This log entry collects the density and formation energy of 9 crystals of space group P4/mmm that contain oxygen, calculated at the r2SCAN level in VASP. The mean atomic mass is not a calculated result but follows directly from the formula.

```json
[
  {"crystal": "SrCo3O4", "mean atomic mass (u)": 41, "density (g/cm³)": 5.05, "formation energy (eV/atom)": -1.51},
  {"crystal": "Sr2FeBiO6", "mean atomic mass (u)": 54, "density (g/cm³)": 6.55, "formation energy (eV/atom)": -2.07},
  {"crystal": "NaTaSO2", "mean atomic mass (u)": 54, "density (g/cm³)": 5.82, "formation energy (eV/atom)": -2.29},
  {"crystal": "La2AlBiO6", "mean atomic mass (u)": 61, "density (g/cm³)": 7.18, "formation energy (eV/atom)": -2.60},
  {"crystal": "Mg2ScTaO6", "mean atomic mass (u)": 37, "density (g/cm³)": 4.91, "formation energy (eV/atom)": -2.74},
  {"crystal": "LuAl2BiO6", "mean atomic mass (u)": 53, "density (g/cm³)": 8.70, "formation energy (eV/atom)": -2.85},
  {"crystal": "La4BiSbO4", "mean atomic mass (u)": 95, "density (g/cm³)": 6.76, "formation energy (eV/atom)": -2.99},
  {"crystal": "SrZrTi2O6", "mean atomic mass (u)": 37, "density (g/cm³)": 5.32, "formation energy (eV/atom)": -3.09},
  {"crystal": "Ca2ZrHfO6", "mean atomic mass (u)": 45, "density (g/cm³)": 5.40, "formation energy (eV/atom)": -3.52}
]
```

On the whole, mean atomic mass and density rise together. Where the mean atomic mass is higher, the density is mostly higher too. An exception is La4BiSbO4 against LuAl2BiO6. Its mean atomic mass is higher (95 u against 53 u), yet its density is lower (6.76 g/cm³ against 8.70 g/cm³). Heavier atoms, lower density: for La4BiSbO4 this comes from the larger volume per atom, 23.35 Å³ compared with 10.20 Å³ for LuAl2BiO6. The mean atomic mass of NaTaSO2 is 54 u, close to the 53 u of LuAl2BiO6, yet the density is 5.82 g/cm³ for one and 8.70 g/cm³ for the other.